## Calculated density, Fermi velocity and density of states near the Fermi level for crystals that contain carbon

For 11 crystals that contain carbon, the density, Fermi velocity and density of states near the Fermi level were calculated with PBEsol in GPAW. The results are given below.

```
crystal  structure  density (g/cm³)  mean Fermi velocity (×10⁵ m/s)  DOS within 0.2 eV of the Fermi level (states/eV per atom)
HfTiC          R3m            9.155                             3.3                                                       0.58
TaMoC2        Pmm2           11.638                             3.7                                                       0.62
TaSiC2       P-4m2            7.893                             4.2                                                       0.51
TiVC2       P4/mmm            5.461                             4.4                                                       0.41
Zr2CN          R3m            5.630                             4.5                                                       0.39
LiC      rock salt            1.647                             5.4                                                       0.57
TaWC2        P-6m2           13.056                             6.6                                                       0.38
Si3C          R-3m            2.596                             6.9                                                       0.41
HfGeSnC        R3m            7.739                             7.2                                                       0.39
PbC           R-3m            8.784                             7.7                                                       0.34
NbC      rock salt            7.946                             8.2                                                       0.36
```

The largest and smallest values of density are found for TaWC2 (13.056 g/cm³) and LiC (1.647 g/cm³) respectively. No consistent trend links the density to the Fermi velocity across these crystals. Despite a similar density of 7.893 g/cm³ for TaSiC2 and 7.739 g/cm³ for HfGeSnC, the two differ in Fermi velocity: 4.2 ×10⁵ m/s against 7.2 ×10⁵ m/s. Splitting the table, the 3 crystals that contain tantalum give a mean density of 10.862 g/cm³ and the others a mean of 6.120 g/cm³.